For 17 point defects in crystals that contain selenium, the following table gives the distance to the site's neighbours and change in volume per atom as calculated with PBE+D3(BJ) in the unnamed plane-wave code.

```
crystal     crystal structure                      defect  mean distance to neighbours (Å)  change in volume (%)
MoSeS                   P-6m2   V-doped, cell of 24 atoms                           2.3604                  −1.0
Ga2In2Se3S               P3m1                    16.7% As                           2.3919                  −0.5
W2Se3S                   P3m1   V-doped, cell of 24 atoms                           2.4244                  −0.8
Ga4Te3Se                 P3m1   S-doped, cell of 32 atoms                           2.4430                  −0.7
Pt2TeSeS2                  Pm                    12.5% As                           2.5067                  −0.7
Mo4TeSe4S3                 Pm  As-doped, cell of 24 atoms                           2.5352                  −1.2
W2SeS3                   P3m1  As-doped, cell of 24 atoms                           2.5391                   0.0
Ga3InSe4               P2_1/m  Hg-doped, cell of 32 atoms                           2.6375                  −0.9
Se                     P3_221                     3.7% Sb                           2.6709                   3.3
NbW2Se2S4                  Cm   I-doped, cell of 27 atoms                           2.7005                   4.0
Ga4Se3S                  P3m1                    6.25% Pb                           2.7565                   2.4
WMoSe4                   C2/m  Bi-doped, cell of 24 atoms                           2.7584                   5.1
GeSnSe2S2                  Pm  Bi-doped, cell of 24 atoms                           2.7928                   2.6
TaSe2                P6_3/mmc  Bi-doped, cell of 24 atoms                           2.8149                   4.0
WSeS                    P-6m2  Bi-doped, cell of 48 atoms                           2.8694                   1.2
WMo3Se3S5                  Pm  Bi-doped, cell of 24 atoms                           2.8734                   2.0
BiSb3Te5Se                R3m  Cl-doped, cell of 40 atoms                           2.9425                   0.6
```

The change in volume per atom ranges from −1.2 % for As-doped Mo4TeSe4S3 to 5.1 % for Bi-doped WMoSe4. In most cases, a crystal with a larger distance to the site's neighbours also has a larger change in volume per atom.

Cl-doped BiSb3Te5Se and I-doped NbW2Se2S4 go against this tendency: Cl-doped BiSb3Te5Se has the larger distance to the site's neighbours (2.9425 Å against 2.7005 Å), yet its change in volume per atom is smaller (0.6 % against 4.0 %). The same happens for As-doped Mo4TeSe4S3 and Ga2In2Se3S with 16.7% As. Here As-doped Mo4TeSe4S3 has the larger distance to the site's neighbours of the two, 2.5352 Å against 2.3919 Å for Ga2In2Se3S with 16.7% As, and yet its change in volume per atom is smaller, at −1.2 % compared with −0.5 %. Ga4Se3S with 6.25% Pb and Bi-doped WMoSe4 have nearly the same distance to the site's neighbours, 2.7565 Å and 2.7584 Å, but their change in volume per atom differs clearly: 2.4 % against 5.1 %.